The table below lists the formation energy, band gap, density and lattice parameter a of 6 crystals of space group R32 that contain indium, all calculated with PBEsol in Quantum ESPRESSO.

```json
[
  {"crystal": "Mg5In", "formation energy (eV/atom)": -0.0506, "band gap (eV)": 0.000, "density (g/cm³)": 2.93, "a (Å)": 5.488},
  {"crystal": "GaInO3", "formation energy (eV/atom)": -1.7288, "band gap (eV)": 1.637, "density (g/cm³)": 6.91, "a (Å)": 5.280},
  {"crystal": "SrTiIn2O6", "formation energy (eV/atom)": -2.0734, "band gap (eV)": 1.853, "density (g/cm³)": 5.80, "a (Å)": 5.679},
  {"crystal": "ScInO3", "formation energy (eV/atom)": -2.5909, "band gap (eV)": 2.875, "density (g/cm³)": 5.68, "a (Å)": 5.399},
  {"crystal": "Al3InO6", "formation energy (eV/atom)": -2.6917, "band gap (eV)": 3.667, "density (g/cm³)": 5.08, "a (Å)": 4.964},
  {"crystal": "YAl2InO6", "formation energy (eV/atom)": -2.8460, "band gap (eV)": 2.337, "density (g/cm³)": 5.87, "a (Å)": 5.220}
]
```

Crystals with a larger band gap mostly show a lower formation energy, even if a few do not follow this pattern. Compare ScInO3 with YAl2InO6. Although ScInO3 has the larger band gap (2.875 eV versus 2.337 eV), its formation energy of -2.5909 eV/atom is higher than that of YAl2InO6, which is -2.8460 eV/atom. In this set, no crystal exceeds Al3InO6 in band gap (3.667 eV), and none falls below Mg5In (0.000 eV).